All values in the table were calculated with PBE in the unnamed plane-wave code and give the maximum zone-centre phonon frequency without LO shift, effective hole mass and volume per atom of 8 crystals of space group C2.

```
crystal	max. phonon at Γ, no LO shift (cm⁻¹)	hole mass (mₑ)	volume per atom (Å³)
Al2AsP	423.3	0.29	22.14
ScGaSi2O7	1096.1	2.24	11.18
ScB3O6	1482.5	2.26	11.91
YSc4InN6	599.3	0.46	12.30
YSc4AlN6	640.8	0.39	11.63
B3BiO6	1440.0	1.65	12.42
YSc4GaN6	622.9	0.40	11.84
MgSi2GeO7	1039.7	2.86	10.61
```

Of all entries, ScB3O6 has the highest maximum zone-centre phonon frequency without LO shift and Al2AsP the lowest maximum zone-centre phonon frequency without LO shift, with 1482.5 cm⁻¹ and 423.3 cm⁻¹. In general, the maximum zone-centre phonon frequency without LO shift is higher for crystals whose effective hole mass is larger. Against this tendency, YSc4InN6 has a larger effective hole mass than YSc4AlN6 (0.46 mₑ and 0.39 mₑ) and still a lower maximum zone-centre phonon frequency without LO shift (599.3 cm⁻¹ and 640.8 cm⁻¹). For YSc4AlN6 640.8 cm⁻¹, YSc4GaN6 622.9 cm⁻¹, YSc4InN6 599.3 cm⁻¹, where only one element changes down a group, each step decreases the maximum zone-centre phonon frequency without LO shift.